The formation energy, mean nearest-neighbour distance and density in this table belong to 18 crystals of three elements and result from calculations with PET-OMat-S+D3(BJ) in UPET. The mean atomic mass is not a result of the calculations. It follows directly from the formula.

| crystal | structure | formation energy (eV/atom) | mean nearest-neighbour distance (Å) | mean atomic mass (u) | density (g/cm³) |
|---|---|---|---|---|---|
| YAl3N4 | P3m1 | −1.40 | 1.93 | 28.23 | 3.9 |
| Ga4PN3 | Imm2 | −0.10 | 1.97 | 43.99 | 5.4 |
| GaInN2 | R3m | −0.26 | 2.00 | 53.14 | 6.5 |
| Al2InN3 | Immm | −0.74 | 2.04 | 35.13 | 6.0 |
| GaTeCl | Pnnm | −0.82 | 2.36 | 77.59 | 4.5 |
| Y3InN4 | Cmmm | −1.42 | 2.39 | 54.70 | 6.5 |
| Y2InN3 | P-3m1 | −1.27 | 2.39 | 55.78 | 6.7 |
| PtSnS4 | P2/m | −0.53 | 2.43 | 73.67 | 6.2 |
| Ga4Se3S | Cm | −0.59 | 2.43 | 68.48 | 4.8 |
| CdHg3Cl8 | P-42m | −0.92 | 2.53 | 83.15 | 5.0 |
| Cd6TeS5 | C2 | −0.62 | 2.56 | 80.20 | 5.0 |
| Sn2SeS3 | Pmn2_1 | −0.50 | 2.60 | 68.76 | 4.9 |
| Hg4TeS3 | P-4m2 | −0.15 | 2.61 | 128.27 | 7.6 |
| NaInSe2 | I-42d | −0.79 | 2.66 | 73.94 | 4.2 |
| ZrSn3Se8 | P-3m1 | −0.58 | 2.72 | 89.93 | 5.8 |
| BiSCl | Pnma | −0.86 | 2.72 | 92.16 | 6.1 |
| Mg8Te7Se | Pmm2 | −0.85 | 2.72 | 72.91 | 3.8 |
| Pb4Te3Se | P-43m | −0.16 | 3.03 | 161.32 | 5.9 |

Ga4PN3 has the highest formation energy in the table, −0.10 eV/atom, and Y3InN4 has the lowest, −1.42 eV/atom. Knowing the mean atomic mass of a crystal here tells you little about its formation energy. Split the table into the 3 crystals that contain yttrium and the rest. The mean formation energy is −1.36 eV/atom in the first group and −0.56 eV/atom in the second.